For 10 crystals that contain hafnium, the density and volume per atom were calculated with PBE using VASP 6.6.1. The results are given in the table below. As is usual for PBE, the calculated volumes were expected to be a little too large and the densities a little too low.

```
crystal,structure,density (g/cm³),volume per atom (Å³)
Hf3Ge4Sn,P3m1,7.32,26.8
ZrHf,WC type,9.77,22.9
HfRuSb,half-Heusler,10.36,21.4
CaHfPd4P4,C2/m,7.55,16.9
HfVMoSi6,P2,6.42,14.2
HfGeSn2O8,Immm,7.13,12.0
MgHf2ZnO6,R3,7.65,11.7
ZrHfNbN3,I4mm,9.68,11.6
Hf2Nb3C2N3,Imm2,10.22,11.4
HfAlC2,R-3m,8.41,11.3
```

No clear relation between the volume per atom and the density was found in this table. For all crystals, the density in g/cm³ was taken as 1.6605 times the mean atomic mass in u divided by the volume per atom in Å³. Of the crystals in the table, Hf3Ge4Sn had the largest volume per atom (26.8 Å³) and HfAlC2 the smallest volume per atom (11.3 Å³).